Calculations with LDA in GPAW gave the ionisation energy and electron affinity of 10 sheets that contain tungsten, which are collected in the table. Before these calculations, the structures were relaxed with rev-vdW-DF2, which is not the method used here.

| crystal | form | ionisation energy (eV) | electron affinity (eV) |
|---|---|---|---|
| WMoO6 | 2 layers | 9.067 | 7.9 |
| WMoTe2Se2 | single layer | 5.079 | 3.8 |
| WS2 | 3 layers | 5.458 | 4.3 |
| WTe2 | parallel, Te over Te | 4.939 | 3.9 |
| WSe2 | 4 layers | 5.133 | 4.1 |
| WO2 | 2 layers | 6.527 | 5.3 |
| WTeSe | single layer | 4.930 | 3.6 |
| W2Te3Se | 2 layers | 5.096 | 4.1 |
| W2SeS3 | 2 layers | 5.131 | 3.9 |
| WMoTe4 | 3 layers | 4.986 | 4.1 |

Among these crystals the electron affinity is largest for WMoO6 (7.9 eV) and smallest for WTeSe (3.6 eV). In general, the electron affinity is larger where the ionisation energy is higher. One departure from this concerns W2SeS3 and WMoTe4. Although the ionisation energy of W2SeS3 is higher, at 5.131 eV against 4.986 eV, its electron affinity is smaller, at 3.9 eV against 4.1 eV. A mean electron affinity of 3.9 eV is found for the 5 crystals that contain selenium, and one of 5.1 eV for the others.